**Table of ionisation energy, minimum direct gap and surface energy: films with (110) faces**

This table holds the ionisation energy, minimum direct gap and surface energy of 7 films with (110) faces, calculated with PBE in VASP 6.6.1.

```
crystal	crystal structure	film	ionisation energy (eV)	minimum direct gap (eV)	surface energy (J/m²)
LiBO2(110)	I-42d	4.5 Å	6.15	5.4	0.685
BaSe(110)	rock salt	18.9 Å	3.90	1.7	0.592
Mg2Si(110)	antifluorite	11.2 Å	3.96	0.4	0.821
Li3Sb(110)	Fm-3m	4.6 Å	3.49	0.6	0.501
SnSeS(110)	Imma	10.8 Å	5.83	0.6	0.243
LiI(110)	rock salt	17.0 Å	5.91	3.8	0.156
BAs(110)	zinc blende	11.9 Å	5.11	1.2	1.465
```

I get the highest surface energy for BAs(110), at 1.465 J/m², and the lowest surface energy for LiI(110), at 0.156 J/m². In this set, knowing the minimum direct gap of a crystal tells me little about its surface energy.